## Calculated values of band gap, mean nearest-neighbour distance and surface energy for films that contain gallium

The following table reports calculated band gap, mean nearest-neighbour distance and surface energy for 12 films that contain gallium, obtained with PBE in SIESTA.

```
crystal          crystal structure    film  band gap (eV)  mean nearest-neighbour distance (Å)  surface energy (J/m²)
Ga2Te5(100)                   I4/m   3.9 Å           0.00                               2.7266                   0.31
GaSe(11-20)              NiAs type  13.4 Å           0.00                               2.7266                   0.29
BaGaCu2(11-20)                R-3m   4.3 Å           0.00                               2.6971                   0.88
LaGa2(10-11)                P6/mmm   5.7 Å           0.00                               2.8010                   0.91
GaInAsN(11-20)                P3m1   7.6 Å           0.57                               2.1176                   0.45
Ga2BiSb(110)                 I-42d   4.5 Å           0.85                               2.7035                   0.33
GaCuSe2(110)                 I-42d   6.0 Å           0.86                               2.4241                   0.35
GaSb(110)              zinc blende   4.4 Å           1.00                               2.6644                   0.39
Ga2SbP(11-20)                 P3m1   8.3 Å           1.13                               2.4560                   0.36
AlGaSbAs(11-20)               P3m1   4.2 Å           1.67                               2.5073                   0.41
GaN(10-10)                wurtzite   5.5 Å           1.83                               1.8744                   1.48
AlGaO3(100)                   C2/m  11.8 Å           2.94                               1.8293                   0.56
```

The mean nearest-neighbour distance ranges from 1.8293 Å for AlGaO3(100) to 2.8010 Å for LaGa2(10-11). A larger band gap is, for most of the crystals, accompanied by a smaller mean nearest-neighbour distance. Comparing GaSb(110) and GaInAsN(11-20) shows a deviation from this behaviour, since GaSb(110) combines a larger band gap (1.00 eV against 0.57 eV) with a mean nearest-neighbour distance that is larger (2.6644 Å against 2.1176 Å). AlGaSbAs(11-20) and GaCuSe2(110) provide another counterexample, since AlGaSbAs(11-20) combines the larger band gap of the two (1.67 eV vs. 0.86 eV) with a mean nearest-neighbour distance that is larger than that of GaCuSe2(110) (2.5073 Å vs. 2.4241 Å).